### The formation energy, mean nearest-neighbour distance and density of crystals of space group Cmc2_1

My calculations with SevenNet-l3i5 in SevenNet 0.13.0 gave the formation energy, mean nearest-neighbour distance and density of the 12 crystals of space group Cmc2_1 shown in the table. The mean atomic mass in the table is not a result of my calculations. It follows directly from the formula of each crystal.

```
crystal   formation energy (eV/atom)  mean nearest-neighbour distance (Å)  mean atomic mass (u)  density (g/cm³)
Ga2InSb3                      -0.129                                 2.72                   103            5.380
MgZn2O3                       -1.840                                 2.00                    34            4.547
BaSrHgP2                      -0.865                                 2.83                    97            5.571
ScTaO4                        -3.070                                 1.97                    48            6.125
Si2P2O                        -0.758                                 1.90                    27            2.442
Li4TiS3O                      -1.550                                 2.09                    21            2.046
YTaO4                         -3.184                                 2.02                    56            6.774
LaSbO4                        -2.351                                 2.06                    54            6.397
SrMgF4                        -3.759                                 2.08                    31            3.728
Ga2InP3                       -0.349                                 2.42                    58            4.239
Ga2InAs3                      -0.304                                 2.52                    80            5.161
Ga2InN3                       -0.305                                 2.01                    49            6.291
```

Crystals with a larger mean nearest-neighbour distance mostly have a higher mean atomic mass as well, though this is a tendency and not a strict rule. For Li4TiS3O and ScTaO4, the relation is reversed. The mean nearest-neighbour distance of Li4TiS3O is larger (2.09 Å against 1.97 Å), but its mean atomic mass is lower (21 u against 48 u). Although the mean nearest-neighbour distance of Li4TiS3O (2.09 Å) hardly differs from that of LaSbO4 (2.06 Å), the mean atomic mass is 21 u in one case and 54 u in the other. I found the largest mean nearest-neighbour distance for BaSrHgP2, at 2.83 Å, while the smallest belongs to Si2P2O, at 1.90 Å.